Calculated net spin moments per atom for crystals that contain titanium

Using FLEUR with LDA, net spin moments per atom were calculated for 8 crystals that contain titanium. The table gives the results. Geometries come from an earlier relaxation with r2SCAN. The column for mean atomic mass is taken from the formula of each crystal.

| crystal | structure | net moment per atom (μB) | mean atomic mass (u) |
|---|---|---|---|
| TiMnO3 | R-3 | 1.000 | 30.16 |
| Ti3Ag5 | Amm2 | 0.244 | 85.37 |
| TiV3O8 | P2/m | 0.233 | 27.39 |
| TiAg3 | P6_3/mmc | 0.064 | 92.87 |
| La3TiAl2O9 | Cmmm | 0.046 | 44.17 |
| Ti2CoW | P4/mmm | 0.000 | 84.63 |
| HfTi2TaO8 | C2/m | 0.000 | 48.60 |
| TiCo3 | Cu3Au type | 0.000 | 56.17 |

No clear relation between mean atomic mass and net spin moment per atom shows up in this table.